The table gives calculated volumes per atom for 19 crystals of four elements. The calculations were done in UPET at the PET-MAD-S 1.6 level. Unlike the other columns, the mean atomic mass is taken from the formula and not from the calculations.

```
crystal              mean atomic mass (u)  volume per atom (Å³)
ScAl2Ga3N6 (P31m)                    32.7                  11.5
Sc2TaSbN4 (P-6m2)                    56.1                  11.8
BaTi2PbO6 (P4/mmm)                   53.6                  12.4
Ti8SeC2S (C222)                      43.2                  15.8
WMoAs2P2 (Cm)                        81.9                  16.0
V2SiP2S2 (P-6m2)                     36.6                  16.4
ZrHf2NbSi4 (Pmm2)                    81.7                  17.4
Ca2Cu2AsP (P-6m2)                    52.2                  19.1
Al5As2P2N (R3m)                      36.1                  19.3
Si4Ge4PbC (Imm2)                     62.2                  20.6
Mg4CuAu3Sn4 (P-43m)                 102.2                  21.6
Cu3AgSb4S8 (Pm)                      65.1                  21.7
Zn4CdTeS4 (Cm)                       63.0                  22.4
AlAgSeS (Cc)                         61.5                  22.8
Sc4Cu4Se7S (Imm2)                    63.7                  23.7
Zn2Sn2Te3Se (Cm)                    103.7                  27.8
CaCdAsCl (P-6m2)                     65.7                  28.5
HgSnTeSe (Ima2)                     131.5                  29.8
NaIn3Sb2Te2 (P-4m2)                 108.3                  36.7
```

Looking at the volume per atom, the two ends are NaIn3Sb2Te2 (36.7 Å³) and ScAl2Ga3N6 (11.5 Å³). In general, the volume per atom and the mean atomic mass go up together, although not in every case.

This does not hold for AlAgSeS and WMoAs2P2, though: the volume per atom of AlAgSeS is larger (22.8 Å³ compared with 16.0 Å³), yet its mean atomic mass is lower than that of WMoAs2P2 (61.5 u compared with 81.9 u). For the 4 crystals in the table that contain tellurium, the mean volume per atom comes to 29.2 Å³. For all the others it is 18.6 Å³.